### Films with (110) faces that contain gold: mean nearest-neighbour distance and surface energy

We ran PET-OMat-S in UPET on 7 films with (110) faces that contain gold. What came out is the mean nearest-neighbour distance and surface energy you see in the table.

\begin{tabular}{lrrrr}
\hline
crystal & crystal structure & film & mean nearest-neighbour distance (Å) & surface energy (J/m²) \\
\hline
CoAu(110) & P4/mmm & 3.9 Å & 2.4905 & 1.20 \\
Ni2AuIr(110) & Pmmm & 6.5 Å & 2.5355 & 1.58 \\
AlGaAu(110) & half-Heusler & 6.5 Å & 2.6190 & 0.84 \\
NiAu(110) & P4/mmm & 6.3 Å & 2.6256 & 1.40 \\
Ni2AuSn(110) & Heusler & 8.6 Å & 2.6414 & 1.01 \\
In2Au(110) & antifluorite & 9.2 Å & 2.8714 & 0.50 \\
Ag5Au4(110) & I4/mmm & 18.3 Å & 2.9117 & 0.79 \\
\hline
\end{tabular}

The mean nearest-neighbour distance runs from 2.4905 Å for CoAu(110) up to 2.9117 Å for Ag5Au4(110). Put the surface energy next to the mean nearest-neighbour distance. Mostly, when one goes up, the other goes down. But look at Ni2AuIr(110) and CoAu(110). Ni2AuIr(110) has the higher surface energy, 1.58 J/m² against 1.20 J/m². Yet its mean nearest-neighbour distance is larger: 2.5355 Å against 2.4905 Å.